Calculated values of band gap and electron affinity for 12 films that contain hydrogen follow. Method: PBE. Program: VASP.

| crystal | crystal structure | film | band gap (eV) | electron affinity (eV) |
|---|---|---|---|---|
| SrCa2H2F4(110) | – | 10 Å, H at the surface | 4.50 | 1.30 |
| Mg2HF3(100) | – | 9 Å, H at the surface | 4.43 | 2.10 |
| GdH3O3(0001) | P6_3/m | 3.6 Å | 3.89 | 1.56 |
| MgH2(001) | rutile | 15.0 Å | 3.39 | 2.05 |
| SrCaH4(100) | Pmn2_1 | 3.7 Å | 3.37 | 1.72 |
| KNaH2(110) | – | 10 Å, K at the surface | 2.85 | 0.80 |
| Cs3HBr2(11-20) | P-6m2 | 9.8 Å | 2.53 | 1.28 |
| LiH(001) | rock salt | 10.1 Å | 2.34 | 1.75 |
| CsH(110) | CsCl type | 5.4 Å | 2.11 | 0.74 |
| KNa2TlH4(110) | – | 10 Å, Tl at the surface | 1.88 | 1.71 |
| SrH2(111) | fluorite | 10.2 Å | 1.66 | 2.50 |
| Sn2H(110) | – | 9 Å, H-capped, H at the surface | 0.32 | 4.26 |

The largest band gap belongs to SrCa2H2F4(110) (4.50 eV), the smallest band gap to Sn2H(110) (0.32 eV). Knowing the band gap says little here about the electron affinity.